**Electron affinity, band gap and ionisation energy of sheets that contain selenium**

Unnamed-code calculations with r2SCAN+rVV10 gave the electron affinity, band gap and ionisation energy of the 7 sheets that contain selenium set out in the table. These runs used structures relaxed previously with PBE+D3(BJ).

| crystal | form | electron affinity (eV) | band gap (eV) | ionisation energy (eV) |
|---|---|---|---|---|
| Zr3HfSe8 | 3 layers | 5.300 | 0.533 | 5.833 |
| BiSbTe2Se | 2 layers | 4.438 | 0.688 | 5.126 |
| Sb2Se3 | 4 layers | 4.202 | 0.970 | 5.173 |
| Hf4Se3S5 | 3 layers | 5.203 | 1.020 | 6.223 |
| InSe | 3 layers | 4.615 | 1.155 | 5.769 |
| Ga3Te2Se | single layer | 3.478 | 1.878 | 5.356 |
| Ga3SeS2 | 2 layers | 3.820 | 2.203 | 6.023 |

Of the crystals listed, Zr3HfSe8 has the largest electron affinity, at 5.300 eV, whilst Ga3Te2Se has the smallest, at 3.478 eV. Band gap and electron affinity broadly run against each other here: a larger band gap usually comes with a smaller electron affinity. It does not hold for Hf4Se3S5 against BiSbTe2Se: band gap 1.020 eV against 0.688 eV, but electron affinity 5.203 eV against 4.438 eV, so the electron affinity of Hf4Se3S5 is larger. A further case: InSe has a larger band gap than Sb2Se3 (1.155 eV as opposed to 0.970 eV), and yet the electron affinity of InSe, 4.615 eV, is larger than that of Sb2Se3, 4.202 eV.